The table lists the transverse speed of sound, elastic constant C13, effective hole mass and band gap of 8 crystals of space group P-4m2, all calculated with LDA in CP2K.

```
crystal	transverse speed of sound (km/s)	C13 (GPa)	hole mass (mₑ)	band gap (eV)
ScInN2	2.907	130	1.064	1.32
GePbC2	3.555	98	0.284	1.36
InBN2	4.312	162	0.333	0.93
ZrTiCo2Bi2	2.443	82	1.213	0.96
ZrTiCo2Sb2	3.202	90	1.201	1.01
ZrTiCo2As2	3.565	117	1.106	1.13
SiC3	9.095	144	0.449	1.34
ZrTiCo2P2	4.027	131	1.091	1.17
```

As the transverse speed of sound goes up, the elastic constant C13 mostly goes up with it. The trend fails for GePbC2 and ScInN2. GePbC2 leads in transverse speed of sound, 3.555 km/s to 2.907 km/s, and yet its elastic constant C13 of 98 GPa is lower than the 130 GPa of ScInN2.

Here only one element changes, down a group, and the elastic constant C13 falls every time: ZrTiCo2P2 131 GPa, ZrTiCo2As2 117 GPa, ZrTiCo2Sb2 90 GPa, ZrTiCo2Bi2 82 GPa. The mean elastic constant C13 is 105 GPa for the 4 crystals that contain zirconium and 134 GPa for all the others.